Films that contain cadmium: minimum direct gap and surface energy

The table lists the minimum direct gap and surface energy of 15 films that contain cadmium. All values were calculated with PBEsol in VASP.

| crystal | crystal structure | film | minimum direct gap (eV) | surface energy (J/m²) |
|---|---|---|---|---|
| CdCu2SiTe4(100) | I-42m | 12.2 Å | 0.699 | 0.62 |
| Be3CdSeS3(11-20) | R3m | 5.4 Å | 1.711 | 0.37 |
| CdSe(110) | zinc blende | 6.4 Å | 1.476 | 0.37 |
| Cd2SnO4(010) | Pbam | 10.0 Å | 0.685 | 0.93 |
| Cd2TeSe(100) | Pmn2_1 | 4.4 Å | 2.212 | 0.23 |
| CdZnS2(110) | I-42d | 4.0 Å | 2.399 | 0.39 |
| ZnCdHgS3(11-20) | P3m1 | 4.0 Å | 1.932 | 0.28 |
| Zn4CdSe5(11-20) | R3m | 6.1 Å | 1.803 | 0.40 |
| Na2CdSnTe4(100) | I-42m | 8.2 Å | 1.087 | 0.18 |
| CaCdF4(11-20) | R-3m | 5.7 Å | 4.018 | 0.64 |
| Cd2PbS3(100) | Imm2 | 8.4 Å | 1.849 | 0.30 |
| La2CdSnO6(001) | P2_1/c | 6.0 Å | 2.159 | 0.92 |
| Zn2CdHg3Te6(010) | Cm | 20.1 Å | 0.619 | 0.19 |
| Cd2As3I(001) | C2/c | 7.8 Å | 0.473 | 0.52 |
| Be4CdSe5(100) | I-4m2 | 5.6 Å | 1.673 | 0.56 |

- The range of the minimum direct gap runs from 0.473 eV for Cd2As3I(001) to 4.018 eV for CaCdF4(11-20).
- The minimum direct gap does not follow the surface energy in any clear way. Neither rises nor falls with the other.
- For Cd2SnO4(010) and La2CdSnO6(001), the surface energy nearly matches, at 0.93 J/m² and 0.92 J/m². The minimum direct gap clearly does not, at 0.685 eV and 2.159 eV.